Point defects in crystals that contain aluminium: maximum gap near the Fermi level, distance to the site's neighbours and change in volume per atom

Calculations with r2SCAN in VASP provide the maximum gap near the Fermi level, distance to the site's neighbours and change in volume per atom of 15 point defects in crystals that contain aluminium, which are given in the table below.

| crystal | crystal structure | defect | max. gap near the Fermi level (eV) | mean distance to neighbours (Å) | change in volume (%) |
|---|---|---|---|---|---|
| LaAlO3 | Cmcm | Ge-doped, cell of 30 atoms | 2.351 | 1.88 | 0.56 |
| Sc5AlN6 | C2/m | Hf-doped, cell of 24 atoms | 0.520 | 2.20 | −0.08 |
| Sc3AlN4 | R-3m | 16.7% Cd | 0.849 | 2.40 | 2.48 |
| AlGa3P4 | Cm | Si-doped, cell of 32 atoms | 1.677 | 2.38 | 0.65 |
| Al5SbAs3P | R3m | Sn-doped, cell of 40 atoms | 0.688 | 2.59 | 1.26 |
| AlGaInAs3 | Pm | Zn-doped, cell of 24 atoms | 0.861 | 2.47 | −0.32 |
| Al3InSb3As | R3m | 8.33% Se | 0.441 | 2.70 | −0.62 |
| NbAlO4 | C2/m | Hf-doped, cell of 36 atoms | 3.212 | 2.06 | 1.02 |
| AlGa2AsP2 | P3m1 | S-doped, cell of 24 atoms | 1.331 | 2.47 | 0.79 |
| Al2Hg3S6 | R3 | Mg-doped, cell of 33 atoms | 1.509 | 2.47 | −0.04 |
| AlGa3P2N2 | Cm | S-doped, cell of 32 atoms | 0.914 | 2.39 | 3.97 |
| Al3InSbP3 | Pmm2 | Ge-doped, cell of 32 atoms | 0.706 | 2.42 | −1.13 |
| Al2CdSO3 | R-3m | Ag-doped, cell of 28 atoms | 1.555 | 2.22 | −0.52 |
| Al2CdSe4 | spinel | 12.5% As | 1.223 | 2.55 | 0.33 |
| AlInO3 | R3m | 14.3% Ge | 2.676 | 1.98 | −1.02 |

The largest change in volume per atom is found for S-doped AlGa3P2N2 and the smallest for Ge-doped Al3InSbP3. For this set, the maximum gap near the Fermi level and the change in volume per atom appear to be unrelated. Although the maximum gap near the Fermi level is almost equal for Sc3AlN4 with 16.7% Cd (0.849 eV) and Zn-doped AlGaInAs3 (0.861 eV), the change in volume per atom differs markedly, at 2.48 % against −0.32 %. Of the crystals in the table, 3 contain nitrogen. Their mean change in volume per atom is 2.12 %, and that of the others 0.08 %.